**Crystals of space group P2_1/c that contain oxygen: calculated band gaps**

We calculated the band gaps of 12 crystals of space group P2_1/c that contain oxygen with PBE0@PBE, using GPAW 26.7.0, and collect the results in the table below. The crystal structures used in these calculations had been relaxed beforehand with r2SCAN. Unlike the other columns, the mean atomic mass does not result from the calculations and is obtained from the formula alone.

```
crystal  mean atomic mass (u)  band gap (eV)
Li2SO4                  15.71          8.916
NaHSO4                  17.15          8.554
Li2SeO4                 22.41          7.182
NaHSeO4                 23.85          6.571
K6Si2O7                 26.85          6.107
NaTeHO4                 30.80          5.017
YNbO4                   40.97          4.787
ZrO2                    41.07          6.314
ZrHfO4                  55.62          6.399
WO3                     57.96          3.840
HfSnO4                  60.20          5.144
TaNO                    70.32          3.972
```

In general, the band gap decreases as the mean atomic mass increases, so that a higher mean atomic mass mostly goes with a smaller band gap. For ZrHfO4 and NaTeHO4 the trend is reversed: ZrHfO4 has the higher mean atomic mass of the two (55.62 u against 30.80 u), while its band gap is larger (6.399 eV against 5.017 eV). HfSnO4 and YNbO4 provide another counterexample, since HfSnO4 combines the higher mean atomic mass of the two (60.20 u vs. 40.97 u) with a band gap that is larger than that of YNbO4 (5.144 eV vs. 4.787 eV). With a band gap of 8.916 eV, Li2SO4 stands at the upper end of the range, while WO3, at 3.840 eV, marks the lower end.

These results do not indicate whether each crystal can be prepared, and some of the structures exist only on paper.